Set: 8 crystals of space group Pmmm that contain oxygen. Quantities: band gaps. Source: LDA calculations in FLEUR. Before these calculations, the geometries were relaxed with PBEsol. The column of mean atomic mass needs no calculation. The formula fixes it.

| crystal | band gap (eV) | mean atomic mass (u) |
|---|---|---|
| Si3GeO8 | 3.87 | 23.74 |
| BaZrHfPbO6 | 3.38 | 71.02 |
| SrTiSnPbO6 | 2.68 | 55.74 |
| BaSrTiSnO6 | 2.61 | 48.75 |
| SnSiO4 | 1.70 | 35.13 |
| GeSnO4 | 0.65 | 42.56 |
| HfNbV2O8 | 0.00 | 41.77 |
| HfNb3O8 | 0.00 | 48.77 |

No clear trend links the mean atomic mass to the band gap here.